### Numerical results for crystals of space group Pmma: quasiparticle mass enhancement and Sommerfeld coefficient

Listed below are 14 crystals of space group Pmma with their quasiparticle mass enhancement and Sommerfeld coefficient, calculated in w2dynamics at the PBEsol+DMFT level. The structures used here come from a prior relaxation with r2SCAN. DMFT describes the paramagnet at 600 K. The mean atomic mass is taken from the formula, not calculated.

```
crystal  mass enhancement  Sommerfeld coefficient γ (mJ/(K²·mol of atoms))  mean atomic mass (u)
TaNbN2                1.0                                              0.5                 75.47
TiPd                  1.3                                              3.5                 77.14
NbNi                  1.3                                              3.5                 75.80
VWB4                  1.2                                              1.3                 46.34
VPt                   1.5                                              3.3                123.01
TaVB4                 1.2                                              1.3                 45.86
YInCo2                2.4                                             14.1                 80.40
TiAl                  1.3                                              3.1                 37.42
TiPt                  1.2                                              2.9                121.47
LuInCo2               2.4                                             13.9                101.91
TaMoN2                1.1                                              1.2                 76.23
TiNbCo4               1.5                                              6.2                 62.75
VCrB4                 2.3                                              4.2                 24.36
ScTi                  1.2                                              3.7                 46.41
```

- Crystals with a larger quasiparticle mass enhancement tend to have a larger Sommerfeld coefficient.
- Compared with ScTi, TiAl has a larger quasiparticle mass enhancement (1.3 against 1.2) but a Sommerfeld coefficient that is smaller (3.1 mJ/(K²·mol of atoms) against 3.7 mJ/(K²·mol of atoms)). This pair runs against the tendency.
- A mean Sommerfeld coefficient of 11.4 mJ/(K²·mol of atoms) is found for the 3 crystals that contain cobalt, compared with 2.6 mJ/(K²·mol of atoms) for the rest.